For 15 crystals that contain antimony, the minimum optical phonon frequency and maximum zone-centre phonon frequency without LO shift were calculated with PET-OMAD-S using UPET, and the results are given below. Mean atomic masses are taken from the formulas, while all other values are calculated.

| crystal | structure | mean atomic mass (u) | min. optical phonon at Γ (cm⁻¹) | max. phonon at Γ, no LO shift (cm⁻¹) |
|---|---|---|---|---|
| Mg4TlSb | R-3m | 71 | 58.43 | 240.1 |
| GaInSbP | Pmm2 | 84 | 56.16 | 297.3 |
| AlIn3Sb2N2 | Pmm2 | 80 | 26.12 | 676.2 |
| In2Ag2Sb | Cm | 113 | 47.52 | 138.8 |
| Cd4SbBr2N | I-4m2 | 93 | -189.47 | 552.0 |
| YCd4SbO4 | P4/mmm | 72 | 45.09 | 454.3 |
| GaB2SbN2 | P3m1 | 40 | 68.89 | 1065.7 |
| In2SbAs | R3m | 107 | 39.38 | 202.3 |
| AlIn2SbAs2 | Imm2 | 88 | 48.03 | 324.3 |
| In2AuSb2 | P2/c | 134 | 26.07 | 143.6 |
| AlIn5Sb4As2 | Cm | 103 | 33.39 | 298.0 |
| B4Sb2AsP | Cm | 49 | 101.95 | 732.1 |
| MoSb | WC type | 109 | 237.05 | 259.0 |
| In7Sb3As3P | Imm2 | 102 | 28.57 | 281.8 |
| AlGaSbN | P3m1 | 58 | 38.75 | 569.9 |

The highest maximum zone-centre phonon frequency without LO shift in the table belongs to GaB2SbN2 (1065.7 cm⁻¹), the lowest to In2Ag2Sb (138.8 cm⁻¹). Most crystals with a higher maximum zone-centre phonon frequency without LO shift show a lower mean atomic mass, although the pattern is not strict. Compare Cd4SbBr2N and Mg4TlSb: the maximum zone-centre phonon frequency without LO shift is 552.0 cm⁻¹ for Cd4SbBr2N and 240.1 cm⁻¹ for Mg4TlSb, yet the mean atomic mass of Cd4SbBr2N, 93 u, is higher than that of Mg4TlSb, 71 u.

Negative values in the phonon table denote imaginary frequencies. An imaginary frequency means the structure is not stable in this form.